We ran SevenNet-l3i5 calculations in SevenNet for 9 crystals of space group P6/mmm, and the table gives their mean nearest-neighbour distance and density. Unlike the other columns, the mean atomic mass comes from the formula and was not calculated.

```
crystal   mean nearest-neighbour distance (Å)  mean atomic mass (u)  density (g/cm³)
Sn                                       3.10                 118.7              6.9
GdRh5                                    2.70                 112.0             10.7
YRh5                                     2.70                 100.6              9.7
BaAs2                                    3.01                  95.7              5.3
Zr                                       2.98                  91.2              6.6
SmAl3Co2                                 2.59                  58.2              6.0
MoO3                                     1.93                  36.0              3.8
YH2F                                     2.21                  27.5              3.2
VB2                                      1.92                  24.2              5.1
```

The highest density in the table belongs to GdRh5, at 10.7 g/cm³. At the other end is YH2F, with 3.2 g/cm³. There is a tendency for the density to be higher in crystals whose mean atomic mass is higher.

The tendency does not hold for Sn and GdRh5. The mean atomic mass of Sn is higher, at 118.7 u against 112.0 u, but its density is lower: 6.9 g/cm³ against 10.7 g/cm³. Although the atoms of Sn are heavier, it is the less dense of the two, because its volume per atom is 28.7 Å³ compared with 17.3 Å³ for GdRh5.